**Calculated substitution energy, distance to the site's neighbours and change in volume per atom of cadmium-doped crystals that contain magnesium**

The following table holds calculated substitution energy, distance to the site's neighbours and change in volume per atom for 19 cadmium-doped crystals that contain magnesium. We run all calculations with PET-OMat-S in UPET 0.3.1.

```
crystal     crystal structure                                                             defect  substitution energy (eV)  mean distance to neighbours (Å)  change in volume (%)
Mg3Sc2Ru               P4/mmm                                         Cd-doped, cell of 54 atoms                    -0.299                           3.1530                 -0.26
Li2Mg2BiAs              P-4m2                                         Cd-doped, cell of 24 atoms                     0.623                           3.0870                  0.68
CaYMg4                  F-43m                                         Cd-doped, cell of 24 atoms                    -0.502                           3.0254                 -0.93
MgAl2                    Cmcm                                         Cd-doped, cell of 36 atoms                     0.059                           3.0212                  1.06
MgAl2Cu                  Cmcm                                         Cd-doped, cell of 48 atoms                     0.621                           3.0090                  0.29
Li3Mg3Ag2                Amm2                                         Cd-doped, cell of 32 atoms                    -0.188                           2.9932                  0.34
MgW                      Cmmm  Cd-doped, −1% biaxial strain in the (010) plane, cell of 36 atoms                     0.214                           2.9908                  0.05
MgAg3                  I4/mmm                                         Cd-doped, cell of 32 atoms                     0.464                           2.9632                  0.44
SrMg2Sb2                P-3m1                                         Cd-doped, cell of 30 atoms                     0.572                           2.9443                  0.14
Mg2TaPt3               P4/mmm                                         Cd-doped, cell of 24 atoms                     0.927                           2.8753                  1.08
MgPd5P                 P4/mmm                                         Cd-doped, cell of 28 atoms                     0.956                           2.8608                  0.74
Mg2VBr6                 P-31m                                         Cd-doped, cell of 27 atoms                     1.887                           2.7863                  1.33
MgCuP                    Pnma                                         Cd-doped, cell of 24 atoms                     1.435                           2.6057                  3.92
Mg2WB6                 P6/mmm                                         Cd-doped, cell of 36 atoms                     2.338                           2.5809                  1.66
MgHfB4                   Pmmm                                         Cd-doped, cell of 24 atoms                     2.451                           2.5763                  1.53
Mg4ZnO5                  Immm                                         Cd-doped, cell of 50 atoms                     1.331                           2.2663                  1.66
Mg2GeO4                spinel                                         Cd-doped, cell of 56 atoms                     4.168                           2.2566                  1.72
Mg2Zn3O5                  R3m                                         Cd-doped, cell of 30 atoms                     1.051                           2.1995                  2.22
ScAlMgO4                  R3m                                         Cd-doped, cell of 28 atoms                     6.866                           2.1521                  4.66
```

As a rule, where the change in volume per atom is larger, the substitution energy is higher too. One departure is seen for Cd-doped MgAl2, whose change in volume per atom of 1.06 % is larger than the 0.29 % of Cd-doped MgAl2Cu, while its substitution energy of 0.059 eV is lower than the 0.621 eV of Cd-doped MgAl2Cu.

Averaging the change in volume per atom gives 2.56 % over the 4 crystals that contain oxygen and 0.80 % over the others. At the top of the range for change in volume per atom stands Cd-doped ScAlMgO4 with 4.66 %. At the bottom stands Cd-doped CaYMg4 with -0.93 %.

Each defect is neutral, and its energy counts atoms exchanged with the pure elements.